Point defects in crystals that contain sulfur compared by maximum shift of a host atom and gap between filled and empty levels

We report maximum shift of a host atom and gap between filled and empty levels of 13 point defects in crystals that contain sulfur, all computed with PBE+D3(BJ) using VASP 6.6.1.

```
crystal     crystal structure                                                                                defect  max. shift of a host atom (Å)  gap between filled and empty levels (eV)
SnSeS                  P6_3mc                Se vacancy, +1.6% biaxial strain in the (0001) plane, cell of 23 atoms                           0.64                                       0.2
Sn3SeS5                  P3m1                                      Se-on-S antisite (site 1 of 5), cell of 36 atoms                           0.04                                       0.8
Hf2TiSe3S3               P3m1                                      S-on-Se antisite (site 2 of 3), cell of 36 atoms                           0.04                                       0.1
W2Se3S                   P3m1                                                    Se-on-S antisite, cell of 24 atoms                           0.03                                       0.8
WTeS                    P-6m2  W vacancy (next to 6 Te), −1.2% biaxial strain in the (0001) plane, cell of 23 atoms                           0.10                                       0.0
W2Mo2Se3S5                 Pm                             Mo-on-W antisite (next to 4 S and 2 Se), cell of 24 atoms                           0.01                                       0.8
HfSeS                      Pm                                                     Hf interstitial, cell of 25 atoms                           0.18                                       0.0
Mo2SeS3                 P-3m1                                                          Se vacancy, cell of 35 atoms                           0.04                                       0.2
WS2                  P6_3/mmc                                                     Li interstitial, cell of 25 atoms                           0.94                                       0.0
In4TeSe2S                P3m1                                     Se-on-In antisite (site 3 of 4), cell of 32 atoms                           1.55                                       0.0
W2SeS3                   P3m1                                                      H interstitial, cell of 25 atoms                           0.09                                       0.0
HfTiS4                  P-3m1                                                     Hf interstitial, cell of 25 atoms                           0.16                                       0.0
In2SeS                    R3m                                                     In interstitial, cell of 29 atoms                           0.51                                       0.0
```

- Extremes of maximum shift of a host atom: the Se-on-In antisite in In4TeSe2S at 1.55 Å and the Mo-on-W antisite in W2Mo2Se3S5 at 0.01 Å.
- Maximum shift of a host atom and gap between filled and empty levels tend to move in opposite directions across the table.
- Counter to this, the gap between filled and empty levels of the Se vacancy in SnSeS (0.2 eV) is larger than that of the H interstitial in W2SeS3 (0.0 eV), although the Se vacancy in SnSeS has the larger maximum shift of a host atom (0.64 Å against 0.09 Å).